Results for crystals with the fluorite structure: lattice parameter a and band gap

The table below lists lattice parameter a and band gap for 7 crystals with the fluorite structure, all calculated with revPBE in GPAW 26.7.0.

| crystal | a (Å) | band gap (eV) |
|---|---|---|
| TiO2 | 4.863 | 1.2 |
| ZrO2 | 5.126 | 3.3 |
| HfO2 | 5.120 | 3.8 |
| CeO2 | 5.500 | 1.8 |
| VO2 | 4.792 | 0.0 |
| NbH2 | 4.565 | 0.0 |
| LuH2 | 5.050 | 0.0 |

Here the band gap increases step by step as one element moves down its group: TiO2 1.2 eV, ZrO2 3.3 eV, HfO2 3.8 eV. As a rule, crystals with a larger band gap here also have a larger lattice parameter a, though not every pair follows it. Look at HfO2 and CeO2 to see that the rule is not strict: HfO2 has a larger band gap (3.8 eV against 1.8 eV), but a smaller lattice parameter a (5.120 Å against 5.500 Å).